Computed density and mean nearest-neighbour distance for crystals that contain oxygen

We calculated the density and mean nearest-neighbour distance of 6 crystals that contain oxygen with RPBE as implemented in ABINIT, and the table that follows reports the values obtained. The mean atomic mass in the table is not a result of the calculations but follows directly from the chemical formula.

<table>
<tr><th>crystal</th><th>density (g/cm³)</th><th>mean atomic mass (u)</th><th>mean nearest-neighbour distance (Å)</th></tr>
<tr><td>SiO2 (rutile)</td><td>4.10</td><td>20.03</td><td>1.77</td></tr>
<tr><td>LuAgSO (I-4m2)</td><td>7.35</td><td>82.72</td><td>2.50</td></tr>
<tr><td>YAgSO (I-4m2)</td><td>5.32</td><td>61.21</td><td>2.51</td></tr>
<tr><td>YTaO4 (P-4m2)</td><td>7.73</td><td>55.64</td><td>2.10</td></tr>
<tr><td>SiO2 (P6_222)</td><td>2.36</td><td>20.03</td><td>1.62</td></tr>
<tr><td>BaO (rock salt)</td><td>5.64</td><td>76.66</td><td>2.83</td></tr>
</table>

Within the table, BaO has the largest mean nearest-neighbour distance, at 2.83 Å, while SiO2 (P6_222) has the smallest, at 1.62 Å. As a rule, though not without exceptions, the crystals with a higher mean atomic mass are also those with a larger mean nearest-neighbour distance. Not all crystals follow the trend, as LuAgSO and YAgSO show. The mean atomic mass is higher for LuAgSO (82.72 u versus 61.21 u), but the mean nearest-neighbour distance of LuAgSO, 2.50 Å, is smaller than that of YAgSO, 2.51 Å.